Crystals of space group I-4m2, with calculated effective electron mass, Grüneisen parameter and heat capacity at 300 K

Listed here are 11 crystals of space group I-4m2 together with their effective electron mass, Grüneisen parameter and heat capacity at 300 K. The values were computed with PBEsol in VASP 6.6.1.

| crystal | electron mass (mₑ) | Grüneisen parameter at 300 K | isobaric heat capacity at 300 K (J/(K·mol of atoms)) |
|---|---|---|---|
| B3PN2 | 0.410 | 0.88 | 11 |
| LuScP2O8 | 2.890 | 0.95 | 17 |
| LuYP2O8 | 0.490 | 0.85 | 17 |
| AlIn2P3 | 0.111 | 0.56 | 22 |
| Al3Sb2P | 0.177 | 0.49 | 22 |
| AlIn4P5 | 0.085 | 0.48 | 22 |
| AlGa2SbP2 | 0.100 | 0.64 | 22 |
| GaIn2AsP2 | 0.036 | 0.65 | 23 |
| ZnCd2S3 | 0.131 | 0.59 | 23 |
| Zn2CdSe2S | 0.097 | 0.69 | 24 |
| MgCd2Te3 | 0.098 | 0.50 | 24 |

In general, the effective electron mass is smaller where the heat capacity at 300 K is higher. An exception is found in ZnCd2S3 and AlIn4P5: the heat capacity at 300 K of ZnCd2S3 is higher (23 J/(K·mol of atoms) against 22 J/(K·mol of atoms)), but its effective electron mass of 0.131 mₑ is larger than the 0.085 mₑ of AlIn4P5.